## Calculated mean nearest-neighbour distance and density: crystals of two elements

Calculations with PET-OMat-S+D3(BJ) in UPET gave mean nearest-neighbour distance and density for 9 crystals of two elements. The table collects the results. The mean atomic mass is taken from the formula, not from the calculations.

| crystal | mean nearest-neighbour distance (Å) | mean atomic mass (u) | density (g/cm³) |
|---|---|---|---|
| InTe (P-6m2) | 2.8238 | 121.2 | 5.717 |
| As4Te3 (C2/m) | 2.7786 | 97.5 | 6.469 |
| Ge5Sn3 (P3m1) | 2.5694 | 89.9 | 5.402 |
| ZrBr4 (P2/c) | 2.5523 | 82.2 | 4.206 |
| CsF (CsCl type) | 3.1655 | 76.0 | 5.165 |
| MoS2 (R3m) | 2.3972 | 53.4 | 5.076 |
| TaF5 (I4/m) | 1.9113 | 46.0 | 5.206 |
| Al2S3 (P-3m1) | 2.3564 | 30.0 | 2.762 |
| SrH2 (fluorite) | 2.5134 | 29.9 | 3.045 |

The mean nearest-neighbour distance is largest for CsF (3.1655 Å). It is smallest for TaF5 (1.9113 Å). In most pairs of crystals, the one with the larger mean nearest-neighbour distance also has the higher mean atomic mass. The tendency fails for CsF and As4Te3. The mean nearest-neighbour distance is 3.1655 Å for CsF and 2.7786 Å for As4Te3. The mean atomic mass is 76.0 u for CsF and 97.5 u for As4Te3, so that of CsF is lower. SrH2 and TaF5 form another exception. SrH2 has the larger mean nearest-neighbour distance of the two, at 2.5134 Å against 1.9113 Å. Its mean atomic mass, however, is lower than that of TaF5, at 29.9 u against 46.0 u. The mean nearest-neighbour distance hardly separates ZrBr4 (2.5523 Å) from SrH2 (2.5134 Å). The mean atomic mass does, at 82.2 u against 29.9 u.